Calculated minimum direct gaps for 19 crystals that contain indium are tabulated here. Method: LDA, program: Quantum ESPRESSO. Relaxation was done separately, with PBEsol, ahead of these calculations. Only the mean atomic mass is not computed here. It is derived from the formula.

```
crystal    structure  minimum direct gap (eV)  mean atomic mass (u)
InSe            Pnnm                    0.961                    97
InTlS2        I4/mcm                    0.599                    96
GaInSe2       Pmn2_1                    1.025                    86
Al5InSb6          Pm                    0.898                    82
ScInTl2F6      Fm-3m                    2.200                    68
AlIn3P4         Pmm2                    0.934                    62
In2O3           R-3c                    1.118                    56
Y2GaInS6       P-6m2                    0.297                    55
LaYIn2O6        P3m1                    1.607                    55
K2GaInCl6      Fm-3m                    1.530                    48
ScInN2          P3m1                    1.491                    47
ScInN2          Pmma                    1.065                    47
Y4Sc3InN8       P2/m                    0.321                    45
AlIn2BN4          Pm                    0.616                    40
MgGaInO4        Imma                    2.175                    39
Al2GaInN4      I-42m                    1.915                    37
Sc2AlInN4         Cm                    1.502                    36
Sc3AlInN5       I4mm                    0.260                    35
Al4GaInN6       P3m1                    1.450                    31
```

This table shows no consistent relation between the minimum direct gap and the mean atomic mass. The minimum direct gap ranges from 0.260 eV for Sc3AlInN5 to 2.200 eV for ScInTl2F6. ScInTl2F6 (minimum direct gap 2.200 eV, mean atomic mass 68 u) and MgGaInO4 (minimum direct gap 2.175 eV, mean atomic mass 39 u) match in minimum direct gap but not in mean atomic mass. Some of these crystals exist only on paper, and the calculations do not tell which of them can be made.